Table of Fermi velocity and mean nearest-neighbour distance for crystals that contain fluorine

We look at 9 crystals that contain fluorine in this table. The Fermi velocity and mean nearest-neighbour distance were calculated with optB88-vdW, using CP2K 2026.2.

| crystal | structure | mean Fermi velocity (×10⁵ m/s) | mean nearest-neighbour distance (Å) |
|---|---|---|---|
| AuF | rock salt | 2.42 | 2.5123 |
| AgF | rock salt | 1.61 | 2.4876 |
| KCuF2 | P4/mmm | 1.59 | 2.4673 |
| CuAgF2 | P4/mmm | 1.72 | 2.3961 |
| NaCuF2 | P4/mmm | 1.82 | 2.2919 |
| ZrF | R-3m | 2.40 | 2.2854 |
| NaHgF2 | R-3m | 4.06 | 2.2820 |
| InAgNF | P3m1 | 3.50 | 2.2136 |
| AlAgNF | P3m1 | 2.95 | 1.9651 |

The mean nearest-neighbour distance and the Fermi velocity mostly move in opposite directions here. Where the mean nearest-neighbour distance is larger, the Fermi velocity is usually lower. The tendency does not always hold. For AuF the mean nearest-neighbour distance is 2.5123 Å, for CuAgF2 it is 2.3961 Å. The Fermi velocity of AuF is 2.42 ×10⁵ m/s, which is higher than the 1.72 ×10⁵ m/s of CuAgF2. The mean Fermi velocity is 1.71 ×10⁵ m/s for the 3 crystals that contain copper. It is 2.82 ×10⁵ m/s for all the others.